### Calculated density of states near the Fermi level and defect formation energy of point defects in crystals that contain sodium

We calculated the density of states near the Fermi level and defect formation energy of 9 point defects in crystals that contain sodium with PBEsol in GPAW and list the results below.

| crystal | crystal structure | defect | DOS within 0.4 eV of the Fermi level (states/eV per atom) | defect formation energy (eV) |
|---|---|---|---|---|
| NaZn13 | Fm-3c | Zn vacancy (12-fold site), cell of 27 atoms | 0.236 | 0.332 |
| Na2Au | I4/mcm | Na vacancy, cell of 23 atoms | 0.312 | 0.750 |
| NaYAsBr | P4/mmm | Br vacancy, cell of 31 atoms | 0.134 | 3.895 |
| KBaNa4 | P-6m2 | Na-on-K antisite, cell of 36 atoms | 0.753 | 0.056 |
| Na4MnSN2 | P4/mmm | Na vacancy (10-fold site), cell of 31 atoms | 0.432 | 0.317 |
| NaMg4Sc | F-43m | Sc-on-Na antisite, cell of 24 atoms | 0.863 | -0.802 |
| NaFeAs | P4/nmm | Fe vacancy, cell of 23 atoms | 0.615 | 0.743 |
| Na2AuSn | F-43m | O interstitial, cell of 33 atoms | 0.333 | -1.667 |
| NaAlSi | P4/nmm | Na vacancy, cell of 23 atoms | 0.200 | 1.092 |

Crystals with a higher density of states near the Fermi level tend to have a lower defect formation energy. The Na-on-K antisite in KBaNa4 is an exception: its density of states near the Fermi level is higher than that of the O interstitial in Na2AuSn (0.753 states/eV per atom against 0.333 states/eV per atom), yet its defect formation energy is higher (0.056 eV against -1.667 eV). The Sc-on-Na antisite in NaMg4Sc has the highest density of states near the Fermi level in the table, at 0.863 states/eV per atom, and the Br vacancy in NaYAsBr the lowest, at 0.134 states/eV per atom. The defects carry no charge, and their energies assume exchange of atoms with the pure elements.